Results for crystals that contain silicon: band gaps

I computed the band gaps for 9 crystals that contain silicon with G0W0@PBEsol, using VASP, and collect the results in the following table. All structures were first relaxed with r2SCAN, and I used them as they were. Unlike the other columns, the mean atomic mass comes from the formula and not from any calculation.

```
crystal      structure  mean atomic mass (u)  band gap (eV)
Ru4Si3Ge            R3                    70          0.273
SiGe3             P3m1                    61          0.695
Si5Ge3            Cmm2                    45          0.743
BeCu2SiSeS3         Cm                    42          2.154
SiC5              P3m1                    15          2.313
SiGeO4            Cmmm                    27          5.727
Si3GeO8           C2/m                    24          6.773
SiO2            rutile                    20          8.453
MgSiO3             R-3                    20          8.972
```

The mean atomic mass and the band gap tend to move in opposite directions: where the mean atomic mass is higher, the band gap is mostly smaller. Not every pair follows this. For Si3GeO8 the mean atomic mass is 24 u and for SiC5 it is 15 u, so Si3GeO8 has the higher mean atomic mass, yet the band gap of Si3GeO8, 6.773 eV, is larger than that of SiC5, 2.313 eV. The mean band gap is 7.481 eV among the 4 crystals that contain oxygen and 1.236 eV among the others. The band gap is largest for MgSiO3, with 8.972 eV, and smallest for Ru4Si3Ge, with 0.273 eV.